Below are 12 point defects in crystals that contain antimony with their substitution energy, distance to the site's neighbours and change in volume per atom. All values were calculated in the unnamed plane-wave code at the PBEsol level.

<table>
<tr><th>crystal</th><th>crystal structure</th><th>defect</th><th>substitution energy (eV)</th><th>mean distance to neighbours (Å)</th><th>change in volume (%)</th></tr>
<tr><td>InSb</td><td>Cmcm</td><td>Se-doped, cell of 24 atoms</td><td>-0.774</td><td>2.9799</td><td>-0.32</td></tr>
<tr><td>Sb</td><td>R-3m</td><td>Al-doped, cell of 32 atoms</td><td>0.365</td><td>2.9701</td><td>-1.18</td></tr>
<tr><td>GaInSb2</td><td>Cm</td><td>Te-doped, +2% biaxial strain in the (11-20) plane, cell of 36 atoms</td><td>-0.065</td><td>2.8773</td><td>0.36</td></tr>
<tr><td>In7Sb2As5</td><td>C2/m</td><td>S-doped, cell of 28 atoms</td><td>-1.359</td><td>2.8141</td><td>-1.76</td></tr>
<tr><td>ZrHfSbAs</td><td>P6_3mc</td><td>Ta-doped, cell of 32 atoms</td><td>1.965</td><td>2.7453</td><td>-0.78</td></tr>
<tr><td>Al4Ga2Sb5As</td><td>P3m1</td><td>Mg-doped, cell of 48 atoms</td><td>0.345</td><td>2.7308</td><td>0.43</td></tr>
<tr><td>Ga4GeSb2Se</td><td>I-42m</td><td>Bi-doped, cell of 40 atoms</td><td>0.454</td><td>2.6854</td><td>0.56</td></tr>
<tr><td>Cu3SbSe4</td><td>I-42m</td><td>Sn-doped, cell of 32 atoms</td><td>-0.896</td><td>2.5899</td><td>-0.39</td></tr>
<tr><td>AlSb</td><td>zinc blende</td><td>As-doped, cell of 32 atoms</td><td>-0.478</td><td>2.5027</td><td>-1.49</td></tr>
<tr><td>K5CuSb2</td><td>R-3m</td><td>Sn-doped, +1.2% biaxial strain in the (0001) plane, cell of 32 atoms</td><td>1.398</td><td>2.4859</td><td>0.52</td></tr>
<tr><td>Zn2Ni2SbAs</td><td>P4mm</td><td>Si-doped, cell of 24 atoms</td><td>-0.009</td><td>2.3985</td><td>1.49</td></tr>
<tr><td>SrCu2Sb2</td><td>Cmme</td><td>Si-doped, cell of 30 atoms</td><td>0.333</td><td>2.3549</td><td>-1.76</td></tr>
</table>

Of all entries, Se-doped InSb shows the largest distance to the site's neighbours (2.9799 Å) and Si-doped SrCu2Sb2 the smallest (2.3549 Å). Plotted against the substitution energy, the distance to the site's neighbours would show no clear pattern for these entries. Mean distance to the site's neighbours: 2.8904 Å for the 3 crystals that contain indium, 2.6071 Å for the rest.

Neutral defects only, with energies taken relative to the pure elements as the source and sink of atoms.